**Lattice parameter a, maximum atomic spin moment and formation energy for a set of crystals of space group Im-3**

For 11 crystals of space group Im-3, lattice parameter a, maximum atomic spin moment and formation energy were calculated with VASP at the PBE+U level, and the results are collected below. Only the mean atomic mass does not come from the calculations, since it follows directly from the formula.

```
crystal	a (Å)	max. spin moment of an atom (μB)	mean atomic mass (u)	formation energy (eV/atom)
YMn7O12	7.532	4.07	33	-2.23
LiCr7O12	7.423	3.04	28	-2.08
KMn4Cr3O12	7.477	3.68	30	-1.94
SrCr3Fe4O12	7.545	4.21	33	-1.91
SrMn4Co3O12	7.458	3.77	34	-1.83
LiMn4Fe3O12	7.416	4.26	29	-1.72
YFe4Ni3O12	7.460	4.22	34	-1.64
MgCr3Ni4O12	7.318	2.95	30	-1.43
Mn3Ni4PbO12	7.422	3.89	40	-1.36
Eu12Co6Sn	10.461	6.84	121	0.07
EuOs4Bi12	9.844	6.76	201	0.18
```

Among these crystals, EuOs4Bi12 has the highest formation energy (0.18 eV/atom) and YMn7O12 the lowest (−2.23 eV/atom). As a rule, a higher formation energy goes along with a higher mean atomic mass in this table. Against this trend, LiMn4Fe3O12 has a higher formation energy than YMn7O12 (−1.72 eV/atom and −2.23 eV/atom), but its mean atomic mass of 29 u is lower than the 33 u of YMn7O12.